Table of mean nearest-neighbour distance and minimum direct gap for sheets that contain oxygen

Below are the mean nearest-neighbour distance and minimum direct gap for 9 sheets that contain oxygen. I computed every value with PBEsol in VASP 6.6.1.

| crystal | mean nearest-neighbour distance (Å) | minimum direct gap (eV) |
|---|---|---|
| PbSO4 | 1.647 | 3.917 |
| BePO3 | 1.636 | 3.620 |
| LiIO4 | 1.825 | 2.937 |
| Pb3SO6 | 1.890 | 2.795 |
| Mg5CdO6 | 1.985 | 2.647 |
| CdPb5O6 | 2.248 | 2.325 |
| HfTiO6 | 1.774 | 2.088 |
| BaSn3O4 | 2.193 | 1.838 |
| GaClO | 2.279 | 1.321 |

Of all rows, GaClO shows the largest mean nearest-neighbour distance, at 2.279 Å. The smallest mean nearest-neighbour distance belongs to BePO3, at 1.636 Å. Where the minimum direct gap is larger, the mean nearest-neighbour distance is usually smaller. The rule is not strict. One exception is Pb3SO6: its minimum direct gap is larger than that of HfTiO6 (2.795 eV against 2.088 eV), yet its mean nearest-neighbour distance is larger (1.890 Å against 1.774 Å).